### Calculated maximum atomic spin moment and band gap on the k-point mesh of crystals that contain oxygen

The table lists the maximum atomic spin moment and band gap on the k-point mesh of 7 crystals that contain oxygen, calculated with r2SCAN in VASP 6.6.1. Geometries were taken from a preceding PBE+U relaxation. A gap below 0.1 eV counts as zero.

\begin{tabular}{lrr}
\hline
crystal & max. spin moment of an atom (μB) & gap on the k-point mesh (eV) \\
\hline
Cs2Fe2Te2O7 (P2\_1/m) & 3.51 & 0.6 \\
Li3CoB3O7 (P-1) & 2.69 & 1.6 \\
V2CoCuO7 (C2) & 2.65 & 0.5 \\
CaCo3Pt4O12 (Im-3) & 2.58 & 0.2 \\
Cr2CdAs2O10 (Fddd) & 2.34 & 0.0 \\
Na2NiGe2O6 (Fdd2) & 1.67 & 1.9 \\
K2Zn2Ni4O7 (P4\_2/mnm) & 1.63 & 1.2 \\
\hline
\end{tabular}

Na2NiGe2O6 has the largest band gap on the k-point mesh in the table (1.9 eV), and Cr2CdAs2O10 has the smallest band gap on the k-point mesh (0.0 eV). No clear relation between band gap on the k-point mesh and maximum atomic spin moment is apparent in this set.